## Computed minimum direct gap and effective electron mass for a set of crystals of three elements

The table below lists the minimum direct gap and effective electron mass of 13 crystals of three elements, calculated with PBEsol in SIESTA 5.4.2. The crystal structures were relaxed beforehand with r2SCAN.

```
crystal,structure,minimum direct gap (eV),electron mass (mₑ)
HfPbO3,cubic perovskite,2.4,0.262
K3SiF7,P4/mbm,6.2,0.542
Sc4InN5,I4/m,1.4,0.517
GaB3P4,Cm,0.8,0.327
Ga8As5P3,P2,1.0,0.061
CaZrO3,Cm,3.1,1.170
GaAlAs2,P3m1,1.0,0.073
HfSnO4,P2_12_12,2.9,0.368
Zn4HgTe5,R3m,0.5,0.055
ScInN2,P3m1,1.5,0.200
ZrGeO4,Pmmm,0.8,0.270
K2Zn6O7,P4_2/mnm,0.8,0.232
Ba3WO6,R-3,3.0,0.951
```

The effective electron mass and the minimum direct gap broadly move together: crystals with a larger effective electron mass mostly show a larger minimum direct gap. Compare GaB3P4 with ScInN2: the former has the larger effective electron mass, at 0.327 mₑ against 0.200 mₑ, but its minimum direct gap of 0.8 eV is smaller than the 1.5 eV of ScInN2. Another such case is ZrGeO4. Its effective electron mass is larger than that of Ga8As5P3 (0.270 mₑ and 0.061 mₑ respectively), yet its minimum direct gap is smaller (0.8 eV as opposed to 1.0 eV).